# Calculated volume per atom and density of crystals that contain chromium

The table lists the volume per atom and density of 8 crystals that contain chromium, calculated with mBEEF in VASP. The mean atomic mass requires no calculation of the crystal. It follows from the formula alone.

```
crystal     structure  mean atomic mass (u)  volume per atom (Å³)  density (g/cm³)
VCrNi8           P4/m                    57                  10.5            9.026
CrCo2Ge       Heusler                    61                  11.4            8.865
TaCrN          P4/nmm                    82                  10.8           12.631
Ta4Cr3RuN4       I4mm                    86                  11.0           12.989
Ta2CrRuN2        P4mm                    90                  11.3           13.331
Ta4CrRu3N4       I4mm                    95                  11.5           13.632
CrPd4            I4/m                    96                  14.6           10.829
Cr2Pd3Pt5          Pm                   140                  14.5           16.064
```

No crystal here exceeds CrPd4 in volume per atom, and none falls below VCrNi8. On the whole, a higher mean atomic mass goes with a larger volume per atom. Compare Ta4Cr3RuN4 and CrCo2Ge: the first has the higher mean atomic mass, 86 u against 61 u, but its volume per atom is smaller, 11.0 Å³ against 11.4 Å³. Similar mean atomic masses, 95 u and 96 u, go with clearly different volumes per atom in Ta4CrRu3N4 and CrPd4: 11.5 Å³ and 14.6 Å³. Averaged over the 4 crystals that contain tantalum, the volume per atom is 11.2 Å³. Over the remaining crystals it is 12.8 Å³.